**Table of band gaps for crystals that contain gallium**

Using GPAW 26.7.0 at the revPBE level, we calculated the band gaps of 17 crystals that contain gallium. The results are tabulated below. All structures were first relaxed with PBEsol and then used unchanged in the calculations. Note on the mean atomic mass: it follows from the composition and is not an output of the calculations.

| crystal | mean atomic mass (u) | band gap (eV) |
|---|---|---|
| GaBSb2 (P3m1) | 81 | 0.000 |
| Al4GaInN6 (Cm) | 31 | 2.395 |
| Ga10Sb7As2P (Pm) | 87 | 0.000 |
| GaFeP2O6 (R3m) | 28 | 0.507 |
| Li3Al2GaO6 (C2/m) | 20 | 5.326 |
| AlGaS3 (C2/m) | 39 | 0.987 |
| GaCo3Cu4 (P3m1) | 63 | 0.000 |
| LaGa4In2 (Cmm2) | 92 | 0.000 |
| Ta3V3GaGe (R3) | 105 | 0.000 |
| GaInN2 (P3m1) | 53 | 0.296 |
| Ga3As2P (P6_3mc) | 65 | 0.910 |
| Ga2SbAs (R3m) | 84 | 0.000 |
| YAl4GaN6 (Cm) | 29 | 2.831 |
| AlGaCu2O4 (P-3m1) | 36 | 1.398 |
| Sc2GaN3 (Immm) | 34 | 0.895 |
| Ga5BP6 (Cm) | 45 | 1.254 |
| Ga4InN5 (R-3m) | 46 | 0.602 |

For the 5 entries that contain aluminium, the mean band gap comes to 2.587 eV. For all other entries it is 0.372 eV. There is a broad tendency for a larger band gap to go with a lower mean atomic mass. For Ga5BP6 and GaFeP2O6 the pattern is reversed: Ga5BP6 has the larger band gap (1.254 eV vs 0.507 eV) but the higher mean atomic mass (45 u vs 28 u). Whether each of these crystals can be made is not something this type of calculation can establish, and some exist only on paper.